The values in the table are computed ones: the densities of states near the Fermi level of 7 crystals that contain silicon, from HSEsol runs in the unnamed plane-wave code. Before these calculations, the structures had already been relaxed with r2SCAN. The mean atomic mass is included for reference and is simply worked out from the formula of each crystal.

| crystal | structure | DOS within 0.2 eV of the Fermi level (states/eV per atom) | mean atomic mass (u) |
|---|---|---|---|
| TiSi2 | Cmcm | 0.196 | 35 |
| Ti3NbSi4 | Pmm2 | 0.357 | 44 |
| Ti3MoSi4 | Pmm2 | 0.321 | 44 |
| Ti3TaSi4 | Pmm2 | 0.349 | 55 |
| Ti3WSi4 | Pmm2 | 0.327 | 55 |
| Ti3TaSi2Ge2 | Pmmm | 0.451 | 66 |
| Ti3WSi2Ge2 | Pmmm | 0.408 | 66 |

A higher density of states near the Fermi level is usually found in the crystals with a higher mean atomic mass, although not in every case. An example that breaks the trend is Ti3WSi4, which has a higher mean atomic mass than Ti3NbSi4 (55 u and 44 u) but a density of states near the Fermi level that is lower (0.327 states/eV per atom and 0.357 states/eV per atom).